# A table of films with (11-20) faces: electron affinity, band gap and ionisation energy

The table brings together 6 films with (11-20) faces and their electron affinity, band gap and ionisation energy, every figure the result of a calculation with MS2, run in GPAW. Before any of these values were calculated, the structures were relaxed using r2SCAN.

```
crystal          crystal structure             film  electron affinity (eV)  band gap (eV)  ionisation energy (eV)
Ba2Li2CS(11-20)              P-6m2            8.3 Å                     2.0          0.275                     2.3
SiGe3(11-20)                   R3m  4.0 Å, H-capped                     2.7          2.494                     5.2
In2SbAs(11-20)                P3m1            4.4 Å                     3.6          1.607                     5.3
SiGe(11-20)               wurtzite  5.9 Å, H-capped                     2.7          2.602                     5.3
Al2GaAs3(11-20)               P3m1            8.0 Å                     4.1          1.383                     5.5
AlGa4As5(11-20)                R3m            4.0 Å                     3.7          1.849                     5.5
```

The ionisation energy and the electron affinity move together for most of these crystals, a higher ionisation energy generally coming with a larger electron affinity. No crystal in the table has an electron affinity above that of Al2GaAs3(11-20), which comes to 4.1 eV, and none falls below that of Ba2Li2CS(11-20), at 2.0 eV. The 3 crystals that contain arsenic have a mean electron affinity of 3.8 eV, against 2.5 eV for the rest. With an ionisation energy of 5.2 eV, SiGe3(11-20) nearly matches In2SbAs(11-20) at 5.3 eV, yet the two part company on electron affinity, with 2.7 eV and 3.6 eV.